**Calculated band gaps of crystals that contain chromium**

This section reports the band gaps of 14 crystals that contain chromium. The values were calculated with GPAW 26.7.0, using r2SCAN. Mean atomic masses were derived from the formulas and are not outputs of the calculations.

| crystal | structure | band gap (eV) | mean atomic mass (u) |
|---|---|---|---|
| SrCrO2 | P4/mmm | 0.61 | 42.90 |
| K3NaCr2O8 | P-3m1 | 3.18 | 26.59 |
| TaCr | Cmmm | 0.00 | 116.47 |
| MnCr2O4 | spinel | 1.96 | 31.85 |
| ZnCr4CoO8 | F-43m | 1.75 | 32.88 |
| MgCr4CoO8 | F-43m | 1.76 | 29.94 |
| Cr2CoO4 | spinel | 1.48 | 32.42 |
| Cr2GeC | P6_3/mmc | 0.00 | 47.16 |
| Cr3Pt | Pm-3n | 0.00 | 87.77 |
| Li2CrSe2 | P-4m2 | 0.00 | 44.76 |
| Cr2NiO4 | spinel | 0.00 | 32.38 |
| KCrS2 | R-3m | 1.83 | 38.80 |
| NbCrN2 | P-6m2 | 0.00 | 43.23 |
| ZrCrO3 | Pnma | 0.60 | 38.24 |

In general, the band gap is smaller where the mean atomic mass is higher. This does not hold for SrCrO2 compared with Cr2NiO4. With a higher mean atomic mass, 42.90 u versus 32.38 u, SrCrO2 nonetheless has a larger band gap, 0.61 eV versus 0.00 eV.